Each of the 12 crystals that contain gallium in this table has its maximum zone-centre phonon frequency without LO shift and elastic constant C12 from a PET-OMAD-S calculation run in UPET.

```
crystal	structure	max. phonon at Γ, no LO shift (cm⁻¹)	C12 (GPa)
GaAgC	half-Heusler	163.73	101.2
HfGaNi2	Heusler	192.61	144.5
GaIn3Sb4	P3m1	196.98	31.7
Ga2Se3	R-3c	217.81	68.5
Ga3InAs4	P-4m2	256.45	25.2
Mg4GaSb	R-3m	258.07	25.2
GaInSe3	P6_3/mmc	259.80	68.7
AlGa2In2As5	R3m	354.09	38.7
Al2Ga3InP6	P3m1	443.65	54.9
Al4GaP5	R3m	466.12	53.3
Sc6GaN7	R-3m	657.47	100.3
Al2Ga4PN5	P3m1	762.58	111.4
```

With elastic constants C12 of 101.2 GPa and 100.3 GPa, GaAgC and Sc6GaN7 are almost level in elastic constant C12, but not in maximum zone-centre phonon frequency without LO shift, where they reach 163.73 cm⁻¹ and 657.47 cm⁻¹. No clear link between elastic constant C12 and maximum zone-centre phonon frequency without LO shift emerges from these rows.